The table lists the change in volume per atom, maximum gap near the Fermi level and substitution energy of 10 point defects in crystals that contain gallium. All values were calculated with PBEsol in VASP.

| crystal | crystal structure | defect | change in volume (%) | max. gap near the Fermi level (eV) | substitution energy (eV) |
|---|---|---|---|---|---|
| GaCuSe2 | I-42d | Zn-doped, cell of 32 atoms | −0.33 | 0.23 | 0.21 |
| Al3GaIn2N6 | Cm | Zn-doped, cell of 36 atoms | −1.47 | 1.72 | 1.15 |
| Ga3InO6 | R3 | Sc-doped, cell of 40 atoms | −0.54 | 2.39 | −4.86 |
| Sc2GaN3 | Immm | S-doped, cell of 30 atoms | 3.90 | 0.87 | 1.29 |
| Al2Ga3InN6 | P-4m2 | Pb-doped, cell of 48 atoms | 1.02 | 1.06 | 2.39 |
| AlGa4Sb5 | Cm | P-doped, cell of 30 atoms | −2.38 | 0.30 | −0.35 |
| AlGa5N6 | R3 | P-doped, cell of 48 atoms | 2.63 | 1.94 | 2.41 |
| AlGa2P3 | P3m1 | Zn-doped, cell of 48 atoms | −0.22 | 1.39 | 1.38 |
| GaAlAs2 | P3m1 | Hg-doped, −0.8% biaxial strain in the (0001) plane, cell of 36 atoms | 0.89 | 0.56 | 1.81 |
| AlGa3P4 | P-42m | As-doped, +2.4% biaxial strain in the (001) plane, cell of 32 atoms | 0.44 | 1.15 | 0.19 |

- The change in volume per atom ranges from −2.38 % for P-doped AlGa4Sb5 to 3.90 % for S-doped Sc2GaN3.
- Crystals with a larger change in volume per atom mostly have a higher substitution energy as well.
- Not every pair follows the trend. For S-doped Sc2GaN3, the change in volume per atom is 3.90 % and the substitution energy is 1.29 eV. For Pb-doped Al2Ga3InN6, they are 1.02 % and 2.39 eV. So S-doped Sc2GaN3 has the larger change in volume per atom but the lower substitution energy.
- Averaged over the 4 crystals that contain nitrogen, the change in volume per atom is 1.52 %. Averaged over the others, it is −0.36 %.

We consider neutral defects only. The defect energies refer to exchange of atoms with the pure elements.